Crystals that contain lithium: c-axis product of resistivity and mean free path and Drude plasma energy

This section reports the c-axis product of resistivity and mean free path and Drude plasma energy of 10 crystals that contain lithium. The values were computed at the PBEsol level using the unnamed plane-wave code. The column of mean atomic masses is derived from the formula, not from the calculations.

```
crystal            c-axis product of resistivity and mean free path (×10⁻¹⁶ Ω m²)  mean atomic mass (u)  Drude plasma energy (eV)
LiTiTe2 (P-3m1)                                                             64.62                  77.5                       2.8
LiLaSi3 (I4mm)                                                              50.54                  46.0                       5.7
LiMg2P2 (I4/mmm)                                                            17.45                  23.5                       3.8
Li3Zn2 (R-3m)                                                               15.34                  30.3                       6.5
LiAg (P4/nmm)                                                               14.27                  57.4                       6.3
Na2Li (I4/mcm)                                                              12.77                  17.6                       5.5
LiGaAs (P6_3/mmc)                                                           10.29                  50.5                       5.8
LiMg (P4/mmm)                                                                9.61                  15.6                       7.0
LiAlGa (P6_3/mmc)                                                            6.25                  34.5                       7.1
LiO (P4_2/mmc)                                                               4.95                  11.5                       6.0
```

The c-axis product of resistivity and mean free path ranges from 4.95 ×10⁻¹⁶ Ω m² for LiO to 64.62 ×10⁻¹⁶ Ω m² for LiTiTe2. Where the Drude plasma energy is higher, the c-axis product of resistivity and mean free path is mostly smaller. Li3Zn2 and LiGaAs run against this tendency. Li3Zn2 has the higher Drude plasma energy (6.5 eV against 5.8 eV), yet its c-axis product of resistivity and mean free path is larger (15.34 ×10⁻¹⁶ Ω m² against 10.29 ×10⁻¹⁶ Ω m²). With Drude plasma energies of 5.7 eV and 5.8 eV, LiLaSi3 and LiGaAs are close in Drude plasma energy. In c-axis product of resistivity and mean free path they are far apart, at 50.54 ×10⁻¹⁶ Ω m² and 10.29 ×10⁻¹⁶ Ω m².